Here we turn to 15 crystals that contain oxygen. Their band gaps, as calculated with PBE in CP2K, are listed in the table that follows. Before these calculations were made, the crystal structures had been relaxed with a different method, PBEsol. The mean atomic mass listed in the table follows from the formula of each crystal and does not depend on the calculations.

```
crystal    structure  mean atomic mass (u)  band gap (eV)
Ca2SiO4        P-3m1                 24.61           4.29
Sr2TiSnO6       Pmm2                 43.78           2.25
MgCr2O4       spinel                 27.47           1.33
CaSn2PbO6       P4mm                 58.07           1.17
ZrGe3O8         Pmmm                 36.43           1.02
ZnSnO3          C2/m                 46.42           0.75
MnWO4           P2/c                 50.46           0.65
WSeO6           P2_1                 44.85           0.60
SnO2            Pccn                 50.24           0.50
Zn2CdO3           Cm                 48.53           0.15
WO2           rutile                 71.95           0.00
Ba2CoWO6       Fm-3m                 61.34           0.00
ScTaGeO        P-6m2                 78.63           0.00
HfAu2PbO4      P-3m1                105.45           0.00
Sr2MnFeO6     P4/mmm                 38.20           0.00
```

On the whole, crystals with a higher mean atomic mass tend to have a smaller band gap, although the trend is not without exceptions. Looking closely, CaSn2PbO6 and Sr2MnFeO6 do not fit the pattern. The mean atomic mass is 58.07 u for CaSn2PbO6 and 38.20 u for Sr2MnFeO6, while the band gap is 1.17 eV for CaSn2PbO6 and 0.00 eV for Sr2MnFeO6, so the band gap of CaSn2PbO6 is larger.

As a rule, band gaps from PBE come out smaller than measured values.